**Table of volume per atom and minimum direct gap for crystals of three elements**

Below are the volume per atom and minimum direct gap of 8 crystals of three elements. These were computed, not measured. We used RPBE+D3 as run in VASP. We did not calculate the mean atomic mass. We read it off the chemical formula.

\begin{tabular}{lrrrr}
\hline
crystal & structure & mean atomic mass (u) & volume per atom (Å³) & minimum direct gap (eV) \\
\hline
AlBP2 & P-4m2 & 24.9 & 15.86 & 0.8 \\
Mg3ZnO4 & P4/mmm & 25.3 & 9.75 & 3.4 \\
GaBP2 & P-4m2 & 35.6 & 15.75 & 0.8 \\
Al2SbAs & P-4m2 & 62.7 & 26.35 & 0.8 \\
InAlSb2 & Pmn2\_1 & 96.3 & 32.63 & 0.4 \\
InAlSb2 & R3m & 96.3 & 32.71 & 0.4 \\
Cd3HgSe4 & P-43m & 106.7 & 29.48 & 0.3 \\
BiIO & P4/nmm & 117.3 & 25.64 & 1.8 \\
\hline
\end{tabular}

InAlSb2 (R3m) had the largest volume per atom in the table, 32.71 Å³. Mg3ZnO4 had the smallest, 9.75 Å³. We saw a tendency in the table. Where the volume per atom was larger, the minimum direct gap was mostly smaller. BiIO went against this. Its volume per atom was larger than that of GaBP2 (25.64 Å³ against 15.75 Å³). Yet its minimum direct gap was larger: 1.8 eV against 0.8 eV. Among the crystals that contain antimony, 3 in all, the volume per atom averaged 30.56 Å³. The remaining crystals averaged 19.30 Å³.